This table holds 10 single layers. Each row gives the ionisation energy and electron affinity, calculated with MS2 in GPAW. We take the structures as relaxed with PBE.

| crystal | ionisation energy (eV) | electron affinity (eV) |
|---|---|---|
| GeSe | 4.6 | 3.40 |
| SnSe | 4.8 | 3.62 |
| MnBiSbTe4 | 4.7 | 4.09 |
| NiBiSbTe4 | 4.5 | 4.10 |
| VReSe4 | 5.3 | 4.25 |
| PtSe2 | 5.9 | 4.38 |
| Y2Se3 | 7.0 | 4.56 |
| GaIn3Se4 | 6.0 | 4.65 |
| SnBrN | 6.5 | 4.92 |
| TiMoTe2Se2 | 5.2 | 5.11 |

The table shows a trend. The ionisation energy is usually higher in crystals whose electron affinity is larger. An exception is TiMoTe2Se2 against Y2Se3. Its electron affinity is larger (5.11 eV against 4.56 eV), yet its ionisation energy is lower (5.2 eV against 7.0 eV).